Calculated outward shift of the neighbours and maximum shift of a host atom for palladium vacancies in crystals that contain palladium

I ran MEAM calculations in LAMMPS for 8 palladium vacancies in crystals that contain palladium. The table gives their outward shift of the neighbours and maximum shift of a host atom.

| crystal | crystal structure | defect | mean outward shift of neighbours (Å) | max. shift of a host atom (Å) |
|---|---|---|---|---|
| FePd3 | Cu3Au type | Pd vacancy, cell of 31 atoms | -0.032 | 0.104 |
| Pd4Mo | R-3m | Pd vacancy (next to 12 Pd), cell of 34 atoms | -0.023 | 0.060 |
| Co2Pd | Immm | Pd vacancy, cell of 26 atoms | -0.030 | 0.055 |
| CuPd3 | I4/mmm | Pd vacancy (site 1 of 2), cell of 31 atoms | -0.022 | 0.048 |
| NiPd | WC type | Pd vacancy, cell of 35 atoms | -0.014 | 0.041 |
| FePd | NiAs type | Pd vacancy, cell of 35 atoms | -0.029 | 0.041 |
| Pd | P6_3/mmc | Pd vacancy (site 1 of 2), +1% biaxial strain in the (0001) plane, cell of 35 atoms | -0.015 | 0.018 |
| Fe3Pd | Cu3Au type | Pd vacancy, cell of 31 atoms | -0.015 | 0.015 |

Maximum shift of a host atom and outward shift of the neighbours mostly move in opposite directions. Where the maximum shift of a host atom is larger, the outward shift of the neighbours is usually smaller. The Pd vacancy in CuPd3 and the Pd vacancy in FePd go against this. The Pd vacancy in CuPd3 has the larger maximum shift of a host atom, 0.048 Å against 0.041 Å. Yet its outward shift of the neighbours is larger, -0.022 Å against -0.029 Å. The Pd vacancy in FePd3 has the largest maximum shift of a host atom in the table, at 0.104 Å. The Pd vacancy in Fe3Pd has the smallest, at 0.015 Å.